## Computed density of states near the Fermi level and Fermi velocity for a set of crystals with the hcp structure

The table lists the calculated density of states near the Fermi level and Fermi velocity of 9 crystals with the hcp structure. All values were obtained with LDA in FLEUR. The geometries had been relaxed with PBEsol before the present calculations.

\begin{tabular}{lrr}
\hline
crystal & DOS within 0.2 eV of the Fermi level (states/eV per atom) & mean Fermi velocity (×10⁵ m/s) \\
\hline
Sm & 11.728 & 0.46 \\
Pr & 6.184 & 1.09 \\
Pd & 2.303 & 2.52 \\
Lu & 1.604 & 3.33 \\
Pb & 0.550 & 10.35 \\
In & 0.467 & 13.31 \\
Tl & 0.432 & 11.36 \\
Cu & 0.322 & 9.98 \\
Au & 0.300 & 12.85 \\
\hline
\end{tabular}

The density of states near the Fermi level ranges from 0.300 states/eV per atom for Au to 11.728 states/eV per atom for Sm. As a tendency, the crystals with the higher Fermi velocities have the lower densities of states near the Fermi level. In and Cu depart from this tendency. The Fermi velocity of In is higher (13.31 ×10⁵ m/s against 9.98 ×10⁵ m/s), but its density of states near the Fermi level is higher (0.467 states/eV per atom against 0.322 states/eV per atom).